## Mean nearest-neighbour distance and Young's modulus of selected crystals of space group Fm-3m

Using PET-OMat-S within UPET, we calculated the mean nearest-neighbour distance and Young's modulus of 12 crystals of space group Fm-3m. The results are collected in the table.

| crystal | mean nearest-neighbour distance (Å) | Young's modulus (GPa) |
|---|---|---|
| AlFe3 | 2.4802 | 128.9 |
| FeAu7 | 2.9104 | 40.4 |
| CsRbCd2Br6 | 3.0337 | 28.5 |
| Ti3Mo | 2.7732 | 7.3 |
| MgMn6InC2 | 2.1164 | 162.8 |
| Li6MnCl8 | 2.5575 | 42.0 |
| Ba2CaTeO6 | 2.2019 | 156.8 |
| Ba2TiMoO6 | 2.1824 | 223.8 |
| ZnWPb2O6 | 2.1491 | 111.8 |
| FeW3 | 2.6792 | 217.9 |
| Sr2NiWS6 | 2.5360 | 34.1 |
| BiSb3 | 3.3334 | 26.5 |

The mean nearest-neighbour distance ranges from 2.1164 Å for MgMn6InC2 to 3.3334 Å for BiSb3. The data indicate an inverse tendency: where the Young's modulus is higher, the mean nearest-neighbour distance is mostly smaller. A counterexample is given by FeW3 and ZnWPb2O6. With a Young's modulus of 217.9 GPa, FeW3 exceeds ZnWPb2O6 (111.8 GPa) in this respect, but its mean nearest-neighbour distance, 2.6792 Å, is larger than the 2.1491 Å found for ZnWPb2O6.